### A table of density of states near the Fermi level, substitution energy and distance to the site's neighbours for tungsten-doped crystals

The table below lists the density of states near the Fermi level, substitution energy and distance to the site's neighbours of 16 tungsten-doped crystals, and every value in it was calculated with r2SCAN in VASP.

| crystal | crystal structure | defect | DOS within 0.4 eV of the Fermi level (states/eV per atom) | substitution energy (eV) | mean distance to neighbours (Å) |
|---|---|---|---|---|---|
| V | bcc | W-doped, cell of 32 atoms | 1.55 | -0.18 | 2.61 |
| Ti3Cu | Cu3Au type | W-doped, cell of 32 atoms | 1.33 | 0.11 | 2.78 |
| ZrAl | WC type | W-doped, cell of 36 atoms | 0.91 | 0.60 | 2.94 |
| HfZn2 | cubic Laves | W-doped, cell of 24 atoms | 0.80 | 0.86 | 2.98 |
| Cr23C6 | Fm-3m | W-doped, cell of 29 atoms | 0.80 | 0.71 | 2.59 |
| TiSi | Cmmm | W-doped, cell of 32 atoms | 0.56 | 1.38 | 2.74 |
| Zr3Ti2Si3 | P6_3/mcm | W-doped, cell of 32 atoms | 0.53 | 0.70 | 2.69 |
| Ti3TaSi4 | Pmmm | W-doped, cell of 32 atoms | 0.52 | 1.12 | 2.77 |
| Ta2NbIr | Heusler | W-doped, cell of 32 atoms | 0.47 | 0.42 | 2.78 |
| TiVSi4 | P2_1/m | W-doped, cell of 24 atoms | 0.45 | 1.20 | 2.66 |
| ZrTiN2 | R-3m | W-doped, cell of 28 atoms | 0.40 | 3.65 | 2.21 |
| HfTiN2 | Pmmn | W-doped, cell of 32 atoms | 0.35 | 3.84 | 2.23 |
| TaNb2C3 | P-3m1 | W-doped, cell of 24 atoms | 0.33 | 1.84 | 2.22 |
| Hf3TiN4 | Pmmm | W-doped, cell of 32 atoms | 0.33 | 3.84 | 2.25 |
| TiNbC2 | R-3m | W-doped, cell of 28 atoms | 0.32 | 2.16 | 2.18 |
| TaNbCN | R-3m | W-doped, cell of 32 atoms | 0.29 | 2.10 | 2.22 |

There is a clear inverse trend between the density of states near the Fermi level and the substitution energy. On the whole, the crystals with a higher density of states near the Fermi level show a lower substitution energy. The comparison of W-doped HfZn2 with W-doped Ta2NbIr goes against the trend. Although W-doped HfZn2 has the higher density of states near the Fermi level of the two, 0.80 states/eV per atom rather than 0.47 states/eV per atom, its substitution energy is higher: 0.86 eV against 0.42 eV.

The mean density of states near the Fermi level is 0.34 states/eV per atom for the 4 crystals that contain nitrogen and 0.71 states/eV per atom for the crystals that remain. If we sort the table by density of states near the Fermi level, W-doped V comes out on top with 1.55 states/eV per atom, and W-doped TaNbCN sits at the bottom with 0.29 states/eV per atom.

In this example the defects carry no charge, and their energies are for atoms exchanged with the pure elements.